The table lists mean nearest-neighbour distance, band gap, density and effective electron mass for 9 crystals of 5 elements, all calculated with PBEsol in SIESTA.

```
crystal        structure  mean nearest-neighbour distance (Å)  band gap (eV)  density (g/cm³)  electron mass (mₑ)
CsRbInAgCl6        F-43m                                 2.77          0.768            3.942                0.26
Mg3ZnCd2Se3S3         Cm                                 2.47          1.724            3.897                0.16
Mg3Zn2CdSe3S3         Cm                                 2.45          1.734            3.775                0.16
Zn2Cd2HgSeS4          Cm                                 2.43          0.928            5.365                0.10
CaMg2CdI2N2         Cmm2                                 2.31          0.944            4.090                0.41
Ba2SrZr2SnO9        Cmmm                                 2.24          3.641            6.247                0.72
BaSr2Zr2SnO9        Cmmm                                 2.23          3.633            5.944                0.52
Zn2Cd2GeSnO8        Pmm2                                 2.00          0.446            6.445                0.15
KCaCO3F            P-6m2                                 1.77          4.554            2.671                0.60
```

Of all entries, KCaCO3F shows the largest band gap (4.554 eV) and Zn2Cd2GeSnO8 the smallest (0.446 eV). On the whole, crystals with a larger effective electron mass also have a larger band gap, though not without exception. Against the trend, CaMg2CdI2N2 has a band gap of 0.944 eV, smaller than the 1.734 eV of Mg3Zn2CdSe3S3, even though its effective electron mass of 0.41 mₑ is larger than the 0.16 mₑ of Mg3Zn2CdSe3S3. Split by whether they contain cadmium: 5 crystals do, with a mean band gap of 1.155 eV, and the rest average 3.149 eV. Bear in mind that some of these crystals exist only on paper. Calculations like these do not show whether they can be made.